# Table of films that contain oxygen with density of states near the Fermi level and work function

6 films that contain oxygen, each with its density of states near the Fermi level and work function. The numbers come from my vdW-DF-cx calculations in VASP. Structural relaxation was done separately, with PBEsol.

| crystal | crystal structure | film | DOS within 0.2 eV of the Fermi level (states/eV per atom) | work function (eV) |
|---|---|---|---|---|
| IrO2(100) | rutile | 6.7 Å | 0.8 | 6.32 |
| CuO(101) | P4_2/mmc | 5.0 Å | 0.7 | 5.69 |
| V5S2O8(100) | – | 11 Å, S at the surface | 0.5 | 5.86 |
| VO2(100) | – | 11 Å, O at the surface | 0.5 | 5.86 |
| V5Se2O8(100) | – | 11 Å, Se at the surface | 0.5 | 5.18 |
| CrPbO4(010) | Cmmm | 13.4 Å | 0.4 | 6.01 |

The work function does not track the density of states near the Fermi level here, as far as I can see.